## Calculated volume per atom and minimum direct gap of crystals of space group Pm

The table below lists the volume per atom and minimum direct gap of 10 crystals of space group Pm, all calculated with PBE in VASP.

```
crystal      volume per atom (Å³)  minimum direct gap (eV)
KNaTe2H2                     29.0                      2.2
MgCdPb2O4                    19.7                      2.1
TiSiC2                       11.8                      1.3
ScAlIn2N4                    14.2                      1.2
Zn3PbTe2Se2                  29.3                      1.0
Zn8Te3Se2S3                  24.4                      0.8
ZrSiC2                       12.7                      0.6
HfSiC2                       12.4                      0.6
Mg3CdHg2Te6                  35.5                      0.4
Y3Sc4AlN8                    12.5                      0.3
```

Knowing the volume per atom of a crystal here tells you little about its minimum direct gap. Although the volume per atom of KNaTe2H2 (29.0 Å³) is close to that of Zn3PbTe2Se2 (29.3 Å³), the two differ clearly in minimum direct gap: 2.2 eV for KNaTe2H2, 1.0 eV for Zn3PbTe2Se2.